## Crystals that contain copper: density of states near the Fermi level and volume per atom

For 7 crystals that contain copper, the density of states near the Fermi level and volume per atom were calculated with r2SCAN+D3(BJ) using the unnamed code, and the results are given below.

```
crystal,DOS within 0.2 eV of the Fermi level (states/eV per atom),volume per atom (Å³)
Cu2AgPt (I4/mmm),0.3,13.54
Ta2Al5Cu (P4/mmm),0.5,15.22
ZnCu2SnO4 (P4mm),0.3,14.06
Al2Cu (I4/mcm),0.3,14.12
CuI2 (P4_2/nmc),1.0,32.01
Nb2CuRu (Cmmm),0.8,15.10
BaCu2As2 (I4/mmm),0.4,20.25
```

A higher density of states near the Fermi level generally went together with a larger volume per atom. One exception was Nb2CuRu: its density of states near the Fermi level was higher than that of BaCu2As2 (0.8 states/eV per atom against 0.4 states/eV per atom), yet its volume per atom was smaller (15.10 Å³ against 20.25 Å³). At 32.01 Å³, CuI2 showed the largest volume per atom of the table. Cu2AgPt showed the smallest volume per atom, at 13.54 Å³.